### Volume per atom, Debye temperature and bulk modulus computed for crystals of space group Cc

Below are calculated values of the volume per atom, Debye temperature and bulk modulus for 7 crystals of space group Cc, obtained with PET-OMat-S+D3(BJ) in UPET 0.3.1.

```
crystal   volume per atom (Å³)  elastic Debye temperature (K)  bulk modulus (GPa)
MgInSiN3                 12.08                          610.4               156.2
Al2GaAs3                 22.83                          357.9                71.0
TaNbSb2                  20.78                          304.4               142.8
GaInS3                   23.64                          251.8                31.1
Cd4SnS6                  24.39                          223.8                37.1
Ga2Te2Se                 28.91                          200.4                28.6
Hg2SeS                   27.72                          143.9                49.5
```

As a rule, though not in every case, the crystals with a larger volume per atom are those with a lower bulk modulus. Hg2SeS and GaInS3 go against this tendency: with a volume per atom of 27.72 Å³, Hg2SeS exceeds GaInS3 (23.64 Å³) in this respect, yet its bulk modulus, 49.5 GPa, is higher than that of GaInS3, 31.1 GPa. Averaged over the 3 crystals that contain sulfur, the bulk modulus is 39.2 GPa, whereas the remaining crystals average 99.7 GPa. Of all the crystals listed, MgInSiN3 has the highest bulk modulus (156.2 GPa) and Ga2Te2Se the lowest (28.6 GPa).